**Computed effective electron mass and electron affinity of sheets that contain sulfur**

This page collects 8 sheets that contain sulfur together with their effective electron mass and electron affinity, which we calculated with LDA using SIESTA.

\begin{tabular}{lrrr}
\hline
crystal & form & electron mass (mₑ) & electron affinity (eV) \\
\hline
TiSn2S6 & 2 layers & 0.6 & 6.08 \\
ZrSn2S6 & single layer & 0.6 & 5.98 \\
ZrS2 & 3 layers & 0.4 & 5.56 \\
HfS2 & single layer & 0.4 & 5.41 \\
PtS2 & single layer & 0.4 & 4.85 \\
SiS2 & single layer & 0.3 & 5.09 \\
In2SeS & single layer & 0.2 & 3.76 \\
GeS & single layer & 0.1 & 3.51 \\
\hline
\end{tabular}

TiSn2S6 shows the largest electron affinity in this set, 6.08 eV, and GeS the smallest, 3.51 eV. Sorting the table by effective electron mass shows the electron affinity mostly rising with it, so crystals with a larger effective electron mass usually have a larger electron affinity. PtS2 and SiS2 break the pattern: PtS2 has the larger effective electron mass of the two (0.4 mₑ versus 0.3 mₑ), and still its electron affinity (4.85 eV) is smaller than that of SiS2 (5.09 eV).